The calculations cover 17 crystals of space group P6/mmm. They were run with PET-OMat-S in UPET. The table collects the resulting mean nearest-neighbour distance and formation energy. Mean atomic mass needs no calculation of the crystal. The formula fixes it.

| crystal | mean atomic mass (u) | mean nearest-neighbour distance (Å) | formation energy (eV/atom) |
|---|---|---|---|
| YCo4B | 56 | 2.2506 | -0.291 |
| PrRu3C2 | 78 | 2.2959 | -0.004 |
| TiCo6Si6 | 44 | 2.3571 | -0.566 |
| Li2Pd | 40 | 2.5340 | -0.383 |
| LaNi2Si3 | 57 | 2.5399 | -0.603 |
| LaIr3SiGe | 136 | 2.5999 | -0.812 |
| TiGa2 | 62 | 2.6479 | -0.283 |
| TiGe2 | 64 | 2.6589 | -0.104 |
| Li2Ag | 41 | 2.6611 | -0.181 |
| CeGa2 | 93 | 2.7293 | -0.584 |
| NaLaPd10 | 102 | 2.7613 | -0.297 |
| ZrTi2 | 62 | 2.8198 | 0.032 |
| CaAg3Pt2 | 126 | 2.8271 | -0.311 |
| YRu3Pb2 | 134 | 2.8329 | 0.301 |
| NaAu5 | 168 | 2.8897 | -0.227 |
| KAu5 | 171 | 2.9073 | -0.245 |
| RbAu5 | 178 | 2.9173 | -0.210 |

The range of the mean nearest-neighbour distance runs from 2.2506 Å for YCo4B to 2.9173 Å for RbAu5. Crystals with a larger mean nearest-neighbour distance mostly have a higher mean atomic mass as well. This is a tendency, not a strict rule. Li2Ag and PrRu3C2 do not fit the tendency. Li2Ag has a larger mean nearest-neighbour distance (2.6611 Å, against 2.2959 Å for PrRu3C2). Its mean atomic mass is lower all the same (41 u, against 78 u). The mean nearest-neighbour distance of ZrTi2 is 2.8198 Å, and that of CaAg3Pt2 is 2.8271 Å. These are close. The mean atomic mass is not: 62 u for ZrTi2, 126 u for CaAg3Pt2.